For 6 crystals of space group Cm that contain selenium, the minimum optical phonon frequency, bulk modulus and shear modulus were computed with PBE+D3(BJ) using the unnamed plane-wave code, and the results are collected in the following table.

| crystal | min. optical phonon at Γ (cm⁻¹) | bulk modulus (GPa) | shear modulus (GPa) |
|---|---|---|---|
| GaIn3Se4 | 40.81 | 27.7 | 15.47 |
| TaSn2SeS5 | 50.92 | 35.1 | 20.31 |
| Sn4Se5S3 | 58.71 | 34.4 | 20.82 |
| In3TeSeS | 35.52 | 23.0 | 13.35 |
| GaInTeSe | 36.53 | 24.4 | 12.38 |
| Ga2In2TeSe3 | 41.58 | 28.1 | 16.07 |

Of the crystals listed, Sn4Se5S3 has the highest minimum optical phonon frequency, 58.71 cm⁻¹, and In3TeSeS has the lowest minimum optical phonon frequency, 35.52 cm⁻¹. The shear moduli roughly follow the minimum optical phonon frequencies, with the higher shear moduli found mostly among the crystals of higher minimum optical phonon frequency.

Compare GaInTeSe and In3TeSeS: the minimum optical phonon frequency is higher for GaInTeSe (36.53 cm⁻¹ against 35.52 cm⁻¹), whereas the shear modulus of GaInTeSe is lower (12.38 GPa against 13.35 GPa). This does not follow the tendency. Averaged over the 3 crystals that contain tellurium, the minimum optical phonon frequency is 37.88 cm⁻¹. For the remaining crystals the mean is 50.15 cm⁻¹. It cannot be concluded from these calculations that all of the crystals can be prepared, and some of them exist only on paper.